## Point defects in crystals that contain silicon: maximum shift of a host atom, density of states near the Fermi level and outward shift of the neighbours

Each of the 7 point defects in crystals that contain silicon in the table has its maximum shift of a host atom, density of states near the Fermi level and outward shift of the neighbours listed, as calculated with r2SCAN in VASP 6.6.1.

| crystal | crystal structure | defect | max. shift of a host atom (Å) | DOS within 0.4 eV of the Fermi level (states/eV per atom) | mean outward shift of neighbours (Å) |
|---|---|---|---|---|---|
| TiMoSi4 | P2/c | Ti vacancy, cell of 23 atoms | 0.19 | 0.339 | -0.1 |
| Ni3PtSi4 | R3 | Si-on-Pt antisite, cell of 32 atoms | 0.34 | 0.326 | 0.0 |
| NaAlSi | P4/nmm | Al vacancy, cell of 23 atoms | 0.08 | 0.214 | 0.0 |
| Si7Ge3Sn2 | P3m1 | Ge-on-Si antisite (site 7 of 7), cell of 36 atoms | 0.05 | 0.088 | 0.0 |
| Si4GeC3 | P-43m | Si-on-C antisite, cell of 64 atoms | 0.31 | 0.087 | 0.3 |
| Si2GeSn | P3m1 | Sn-on-Si antisite (next to 3 Ge and 1 Si), cell of 32 atoms | 0.16 | 0.072 | 0.1 |
| Si3C | P-4m2 | Si vacancy (next to 4 Si), cell of 31 atoms | 0.42 | 0.070 | -0.2 |

No crystal here exceeds the density of states near the Fermi level of the Ti vacancy in TiMoSi4, which is 0.339 states/eV per atom, and none falls below that of the Si vacancy in Si3C, which is 0.070 states/eV per atom. We see no clear relation between the density of states near the Fermi level and the maximum shift of a host atom here.